I computed the ionisation energy, minimum direct gap and electron affinity of 8 films that contain selenium at the optB88-vdW level with VASP 6.6.1, and the table below summarizes the values. The structures used here are those obtained from an earlier relaxation with PBEsol.

```
crystal           crystal structure                     film  ionisation energy (eV)  minimum direct gap (eV)  electron affinity (eV)
MgPbSeS(11-20)                  R3m                    4.0 Å                   5.511                      2.7                    3.04
K2SeBr2O5(11-20)                  –  12 Å, Se at the surface                   6.039                      2.3                    3.78
OsSe2(001)                        –   9 Å, Se at the surface                   5.015                      0.3                    4.73
Os3Te2Se4(001)                    –   9 Å, Te at the surface                   4.777                      0.3                    4.55
Ge5Te2Se2S(010)                  Cm                    4.0 Å                   5.221                      1.4                    3.83
GeSnTeSe(010)                   R3m                    4.2 Å                   4.888                      0.9                    4.09
Pb2SeS(110)                  P4/mmm                   12.0 Å                   4.605                      1.0                    3.63
CdSe(10-10)                wurtzite                   11.2 Å                   5.853                      1.1                    4.76
```

The minimum direct gap and the ionisation energy mostly rise together in this table: a larger minimum direct gap usually goes with a higher ionisation energy. This does not hold for Pb2SeS(110) and OsSe2(001). Although the minimum direct gap of Pb2SeS(110) is larger (1.0 eV compared with 0.3 eV), its ionisation energy of 4.605 eV is lower than the 5.015 eV of OsSe2(001).